Calculated minimum direct gap and mean nearest-neighbour distance: crystals of space group P-3m1

The table below collects the minimum direct gap and mean nearest-neighbour distance for 11 crystals of space group P-3m1, computed with r2SCAN+D3(BJ) in VASP.

| crystal | minimum direct gap (eV) | mean nearest-neighbour distance (Å) |
|---|---|---|
| Bi2Sb4Te9 | 0.39 | 3.05 |
| Sb2Te3 | 0.44 | 3.03 |
| BaCd2As2 | 0.78 | 2.85 |
| Sb2Se3 | 0.28 | 2.83 |
| BaMg2As2 | 2.09 | 2.82 |
| Sb2S3 | 0.62 | 2.70 |
| PtSnSe4 | 1.21 | 2.61 |
| HfSeS | 1.36 | 2.59 |
| ZrSn2S6 | 1.90 | 2.57 |
| Mg2Al2Se5 | 1.90 | 2.45 |
| Pd3P2S8 | 1.82 | 2.10 |

Broadly, crystals with a larger minimum direct gap have a smaller mean nearest-neighbour distance, though not every pair follows this. One exception is BaMg2As2 against HfSeS: BaMg2As2 has the larger minimum direct gap (2.09 eV against 1.36 eV), yet its mean nearest-neighbour distance is larger, 2.82 Å against 2.59 Å. Here's one grouping: 4 crystals that contain antimony, with a mean minimum direct gap of 0.43 eV, and the others, with a mean of 1.58 eV. Of all the crystals here, BaMg2As2 gives the largest minimum direct gap, 2.09 eV, and Sb2Se3 the smallest minimum direct gap, 0.28 eV. Look at this series, where one element moves down its group and nothing else changes: Sb2S3 0.62 eV, Sb2Se3 0.28 eV, Sb2Te3 0.44 eV. The minimum direct gap goes up at some steps and down at others.